**Formation energy, density of states near the Fermi level and lattice parameter a in a set of crystals of space group P-3m1 that contain nitrogen**

For 8 crystals of space group P-3m1 that contain nitrogen, I computed the formation energy, density of states near the Fermi level and lattice parameter a with SIESTA at the WC level, and the results are collected in the following table.

```
crystal   formation energy (eV/atom)  DOS within 0.2 eV of the Fermi level (states/eV per atom)  a (Å)
Zr2RuN3                        -1.42                                                       0.33   3.28
Zr2HfN3                        -2.19                                                       0.30   3.21
Hf2MoN3                        -1.62                                                       0.45   3.17
Zr2TiN3                        -2.16                                                       0.34   3.16
Hf2TiN3                        -2.16                                                       0.34   3.14
Mn4Sn2CN                       -0.11                                                       0.79   3.05
Ti2MoN3                        -1.66                                                       0.51   2.97
WMoN2                          -0.73                                                       0.44   2.84
```

Where one crystal has a higher density of states near the Fermi level than another, its lattice parameter a is in most cases smaller. The tendency does not hold for Hf2MoN3 and Hf2TiN3. The density of states near the Fermi level is 0.45 states/eV per atom for Hf2MoN3 and 0.34 states/eV per atom for Hf2TiN3, so it is higher for Hf2MoN3, whereas the lattice parameter a of Hf2MoN3 (3.17 Å) is larger than that of Hf2TiN3 (3.14 Å).